For 9 crystals of space group P4/mmm, the table gives the bulk modulus, Debye temperature and mean nearest-neighbour distance, as calculated with PET-OMAD-S in UPET.

```
crystal,bulk modulus (GPa),elastic Debye temperature (K),mean nearest-neighbour distance (Å)
Nb2SiN,198.67,481.16,2.3800
YMg2SbC,78.69,443.37,2.4441
Ti2GaCu,118.21,351.19,2.6938
Zn3SnTe4,55.89,195.57,2.8260
TaNb,161.20,170.19,2.8357
NaLiSc2Te4,49.93,263.93,2.8916
CsPbI2Cl,18.31,111.61,3.2121
K2ICl,14.90,164.91,3.3443
LaY,30.35,142.81,3.4815
```

Crystals with a larger mean nearest-neighbour distance mostly have a lower bulk modulus. TaNb and YMg2SbC go against this. TaNb has the larger mean nearest-neighbour distance (2.8357 Å against 2.4441 Å), yet its bulk modulus is higher: 161.20 GPa against 78.69 GPa. Zn3SnTe4 and TaNb: mean nearest-neighbour distance 2.8260 Å and 2.8357 Å, bulk modulus 55.89 GPa and 161.20 GPa. Almost equal in the one, clearly apart in the other.